The elastic constant C11, lattice parameter c and effective electron mass of crystals of space group R-3c that contain oxygen

Calculations with PBEsol in the unnamed plane-wave code give the elastic constant C11, lattice parameter c and effective electron mass of the 11 crystals of space group R-3c that contain oxygen collected in the table.

```
crystal    C11 (GPa)    c (Å)  electron mass (mₑ)
Cs6BrCl3O       19.6  17.0486                 0.4
Cs6Br3ClO       19.7  16.6882                 0.4
Lu2O3          289.6  14.7599                 0.4
In2O3          281.9  14.5358                 0.2
LiBiO3         206.5  14.2183                 0.5
TaCuO3         364.4  14.2056                 0.6
ScInO3         273.9  13.9975                 0.3
NaBiO3         195.8  13.9868                 0.7
Ga2O3          383.8  13.4496                 0.2
Al2O3          466.5  13.0147                 0.4
AlInO3         324.8  12.8478                 0.3
```

As a rule, though not always, the crystals whose elastic constant C11 is higher are those whose lattice parameter c is smaller. Compare Lu2O3 with NaBiO3. The elastic constant C11 of Lu2O3 is 289.6 GPa, that of NaBiO3 195.8 GPa, and yet the lattice parameter c of Lu2O3 (14.7599 Å) is larger than that of NaBiO3 (13.9868 Å).